For 12 crystals that contain magnesium the band gap, maximum zone-centre phonon frequency without LO shift and formation energy were computed with r2SCAN, using VASP 6.6.1, and the results are listed below.

```
crystal     structure  band gap (eV)  max. phonon at Γ, no LO shift (cm⁻¹)  formation energy (eV/atom)
K2MgF4         I4/mmm            7.5                                 505.4                     -3.4253
MgAl4CdO8       F-43m            4.3                                 844.1                     -3.0086
MgTiO3            R3m            2.9                                 735.9                     -2.9303
MgAl4PbO8       F-43m            2.7                                 855.6                     -2.8333
MgScNO         P4/mmm            1.3                                 558.0                     -2.5445
MgMoO4         I4_1/a            2.7                                 877.9                     -2.4692
Mg5Se4S          Immm            2.5                                 320.0                     -1.4970
MgAl2Se4        I-42m            2.7                                 419.2                     -1.1517
SrMg2N2         P-3m1            2.4                                 513.7                     -0.9194
MgHgS2          P-4m2            1.5                                 349.0                     -0.9179
MgPd3      Cu3Au type            0.0                                 252.7                     -0.4724
Mg2AuAs       Heusler            0.0                                 220.4                     -0.4566
```

Of all the entries, MgMoO4 comes out with the highest maximum zone-centre phonon frequency without LO shift (877.9 cm⁻¹) and Mg2AuAs with the lowest (220.4 cm⁻¹). Crystals with a higher maximum zone-centre phonon frequency without LO shift tend to have a lower formation energy, though this is a tendency rather than a strict rule. An example that does not fit is MgMoO4 against K2MgF4: 877.9 cm⁻¹ against 505.4 cm⁻¹ in maximum zone-centre phonon frequency without LO shift, but -2.4692 eV/atom against -3.4253 eV/atom in formation energy, so the formation energy of MgMoO4 is higher. If you take only the 5 crystals that contain oxygen, their mean maximum zone-centre phonon frequency without LO shift is 774.3 cm⁻¹. For the others it is 368.6 cm⁻¹.